The volume per atom and minimum direct gap of 7 crystals of space group C2/m were calculated with WC in SIESTA and are listed below. The mean atomic mass follows directly from the formula and was not calculated.

| crystal | mean atomic mass (u) | volume per atom (Å³) | minimum direct gap (eV) |
|---|---|---|---|
| ZrHf4O10 | 64 | 10.713 | 3.60 |
| LuAlO3 | 50 | 11.319 | 4.18 |
| LuGaO3 | 59 | 12.066 | 3.04 |
| LuInO3 | 68 | 13.715 | 2.27 |
| AgNbO3 | 50 | 15.531 | 1.64 |
| PbSbS2Br | 95 | 28.083 | 1.24 |
| Cs4NiPdSb4 | 118 | 36.587 | 0.42 |

Range of the volume per atom: from 10.713 Å³ for ZrHf4O10 to 36.587 Å³ for Cs4NiPdSb4. Crystals with a larger volume per atom mostly have a smaller minimum direct gap. Counterexample: LuAlO3 and ZrHf4O10. Volume per atom: 11.319 Å³ and 10.713 Å³. Minimum direct gap: 4.18 eV and 3.60 eV. So LuAlO3 has the larger volume per atom and yet the larger minimum direct gap. Mean volume per atom: 12.367 Å³ for the 3 crystals that contain lutetium, 22.729 Å³ for the rest.